## Elemental crystals: calculated density and volume per atom

Listed below are 16 elemental crystals together with their density and volume per atom. These values were obtained from calculations with RPBE performed in VASP.

| crystal | density (g/cm³) | volume per atom (Å³) |
|---|---|---|
| Os (Pm-3m) | 18.68 | 16.91 |
| Ir (bcc) | 20.92 | 15.26 |
| Sb (fcc) | 7.23 | 27.96 |
| Rh (hcp) | 11.90 | 14.36 |
| Rh (Cmcm) | 11.30 | 15.13 |
| Cu (bcc) | 8.44 | 12.51 |
| Ag (Pm-3m) | 8.16 | 21.96 |
| Pb (Pm-3m) | 9.61 | 35.80 |
| B (Cmcm) | 1.96 | 9.16 |
| Nb (diamond) | 5.87 | 26.28 |
| Ni (Fddd) | 8.61 | 11.33 |
| As (bcc) | 6.40 | 19.43 |
| Tl (P6/mmm) | 9.98 | 34.01 |
| K (fcc) | 0.80 | 80.84 |
| Ti (Pm-3n) | 4.40 | 18.05 |
| Si (I4_1/amd) | 3.01 | 15.51 |

Of the crystals in the table, K had the largest volume per atom, at 80.84 Å³, and B the smallest, at 9.16 Å³. Within this set of crystals, the density and the volume per atom showed no clear connection. Density was obtained as the mean atomic mass divided by the volume per atom. With the mass in u and the volume in Å³, the quotient was multiplied by 1.6605 to give g/cm³.